# Crystals that contain calcium: volume per atom, effective hole mass, effective electron mass and density

Here we have 12 crystals that contain calcium, and for each one the volume per atom, effective hole mass, effective electron mass and density were calculated with r2SCAN+rVV10, using the unnamed plane-wave code.

| crystal | structure | volume per atom (Å³) | hole mass (mₑ) | electron mass (mₑ) | density (g/cm³) |
|---|---|---|---|---|---|
| Ca5Br8Cl2 | P4/n | 27.0 | 2.64 | 1.01 | 3.735 |
| CaWPb2O6 | I4/m | 13.9 | 0.75 | 0.84 | 8.770 |
| CaHfAl2O6 | R32 | 9.7 | 0.95 | 0.82 | 6.308 |
| Ca3MnO4 | P4/mmm | 12.9 | 0.88 | 0.80 | 3.837 |
| CaMgCl4 | C2/m | 24.8 | 1.36 | 0.76 | 2.299 |
| Sr3CaNb2O9 | P-3m1 | 14.0 | 1.50 | 0.73 | 5.007 |
| BaCaZr2O6 | Cmmm | 14.0 | 1.25 | 0.53 | 5.395 |
| CaCdSi2O6 | C2/c | 12.0 | 2.21 | 0.43 | 4.204 |
| Ca3HgO4 | P4/mmm | 13.8 | 0.61 | 0.35 | 5.801 |
| CaZnO2 | P-4m2 | 12.7 | 3.16 | 0.29 | 4.502 |
| Ca2AlAgTe4 | I-42m | 36.6 | 2.20 | 0.22 | 4.111 |
| CaHfN2 | I4_1/amd | 12.8 | 0.58 | 0.17 | 8.011 |

Of all the crystals here, the effective electron mass is largest for Ca5Br8Cl2 (1.01 mₑ) and smallest for CaHfN2 (0.17 mₑ). In this table the density and the effective electron mass don't show any clear relation to each other.